## A table of calculated maximum shift of a host atom and maximum atomic spin moment for point defects in crystals that contain oxygen

Calculations with r2SCAN in VASP 6.6.1 gave the maximum shift of a host atom and maximum atomic spin moment for 14 point defects in crystals that contain oxygen, which are tabulated below.

| crystal | crystal structure | defect | max. shift of a host atom (Å) | max. spin moment of an atom (μB) |
|---|---|---|---|---|
| HfSn3O8 | Pmmm | Sn vacancy (site 3 of 3), cell of 23 atoms | 0.2 | 0.512 |
| Na14Mn2O9 | P-3 | Na vacancy (site 1 of 3), cell of 24 atoms | 0.2 | 4.355 |
| LiO | P6_3/mmc | Li vacancy (site 1 of 2), cell of 31 atoms | 0.1 | 0.067 |
| La2O3 | Ia-3 | La vacancy (site 1 of 2), cell of 39 atoms | 0.8 | 0.496 |
| ZrHfO4 | Pmn2_1 | Zr vacancy, cell of 23 atoms | 0.5 | 0.689 |
| Fe3PO7 | R3m | O vacancy (3-fold site), cell of 32 atoms | 0.7 | 4.135 |
| HfVO4 | Pmn2_1 | Hf-on-V antisite, cell of 24 atoms | 0.2 | 1.027 |
| Ta2O5 | Cmmm | Ta vacancy, cell of 27 atoms | 1.3 | 0.887 |
| Al2O3 | R-3 | Al vacancy (site 2 of 3), cell of 39 atoms | 0.3 | 0.296 |
| YScTa2O8 | P2 | Ta vacancy (site 2 of 2), cell of 23 atoms | 0.6 | 1.223 |
| Al2SiO5 | P-1 | Al-on-Si antisite (site 1 of 2), cell of 32 atoms | 0.1 | 0.289 |
| YTaGe2O8 | I-4m2 | Ge vacancy (site 2 of 2), cell of 35 atoms | 0.3 | 0.692 |
| MnRh2O4 | spinel | Rh-on-Mn antisite, cell of 28 atoms | 0.1 | 4.369 |
| K6MgO4 | P6_3mc | K-on-Mg antisite, cell of 44 atoms | 0.4 | 0.206 |

The largest maximum atomic spin moment in the table was found for the Rh-on-Mn antisite in MnRh2O4, at 4.369 μB, and the smallest for the Li vacancy in LiO, at 0.067 μB. The maximum shift of a host atom and the maximum atomic spin moment did not follow each other in any evident way.